# Calculated maximum zone-centre phonon frequency without LO shift and formation energy of crystals that contain gold

The maximum zone-centre phonon frequency without LO shift and formation energy shown below were computed for 12 crystals that contain gold using MACE-MPA-0 in MACE 0.3.16.

| crystal | max. phonon at Γ, no LO shift (cm⁻¹) | formation energy (eV/atom) |
|---|---|---|
| BaZrAu2Se4 (Imm2) | 231 | −0.786 |
| KLi2AuO2 (Imm2) | 724 | −1.060 |
| GaAuTe2 (C2/m) | 116 | −0.155 |
| Ag2AuSn (Pmm2) | 129 | −0.056 |
| Li7AuO4 (R-3m) | 794 | −1.465 |
| In2AuSb (F-43m) | 90 | 0.054 |
| In3Ni5AgAu7 (Amm2) | 195 | 0.003 |
| MnAu2SnS4 (I-42m) | 267 | −0.225 |
| ScAuS2 (R-3m) | 401 | −1.218 |
| TaAu3S4 (P-43m) | 296 | −0.330 |
| CdAgAuSiS4 (I-4) | 448 | −0.381 |
| MgAu4Sn (F-43m) | 192 | −0.154 |

At one end of the range stands Li7AuO4, with a maximum zone-centre phonon frequency without LO shift of 794 cm⁻¹, and at the other In2AuSb, with 90 cm⁻¹. Crystals with a higher formation energy tend to have a lower maximum zone-centre phonon frequency without LO shift.

Among the departures from this tendency is In3Ni5AgAu7. Its formation energy of 0.003 eV/atom exceeds the −0.155 eV/atom of GaAuTe2, whereas its maximum zone-centre phonon frequency without LO shift (195 cm⁻¹) is higher than the 116 cm⁻¹ found for GaAuTe2. Likewise, TaAu3S4 has a higher formation energy than BaZrAu2Se4 (−0.330 eV/atom and −0.786 eV/atom, respectively), but the maximum zone-centre phonon frequency without LO shift of TaAu3S4 is higher: 296 cm⁻¹, compared with 231 cm⁻¹ for BaZrAu2Se4.